# Minimum optical phonon frequency, band gap, elastic constant C12 and volume per atom computed for a set of crystals that contain oxygen

The table lists 9 crystals that contain oxygen with their minimum optical phonon frequency, band gap, elastic constant C12 and volume per atom. We calculated these values with PBEsol, using the unnamed code.

| crystal | structure | min. optical phonon at Γ (cm⁻¹) | band gap (eV) | C12 (GPa) | volume per atom (Å³) |
|---|---|---|---|---|---|
| Mg4TiSiO8 | F-43m | 183.9 | 4.69 | 112.9 | 9.986 |
| Y2O3 | R-3c | 151.4 | 4.41 | 136.9 | 14.281 |
| LuAuO2 | P6_3/mmc | 22.1 | 2.38 | 68.3 | 15.377 |
| ScZnInO4 | R3m | 80.0 | 1.80 | 155.3 | 12.537 |
| Ca4As2O | I4/mmm | 103.8 | 1.10 | 22.5 | 22.075 |
| Li2NbBiO6 | P4/m | −220.6 | 0.00 | 115.9 | 12.020 |
| Ba2HfNbO6 | P4/mmm | 84.9 | 0.00 | 87.8 | 13.945 |
| Ba2Mn2As2O | P6_3/mmc | 41.8 | 0.00 | 49.5 | 23.047 |
| Ba2ZrNbO6 | P4/mmm | 82.5 | 0.00 | 88.4 | 14.063 |

The elastic constant C12 spans from 22.5 GPa for Ca4As2O to 155.3 GPa for ScZnInO4. Crystals with a higher elastic constant C12 tend to have a smaller volume per atom. The trend is not strict. The trend does not hold for Y2O3 and Mg4TiSiO8. Y2O3 has an elastic constant C12 of 136.9 GPa, which is higher than the 112.9 GPa of Mg4TiSiO8. Its volume per atom of 14.281 Å³ is still larger than the 9.986 Å³ of Mg4TiSiO8.

In the table, imaginary phonon frequencies are listed as negative values. Their presence shows that the structure is unstable as given. The results say nothing about whether all of these crystals can be made. Several may exist only on paper.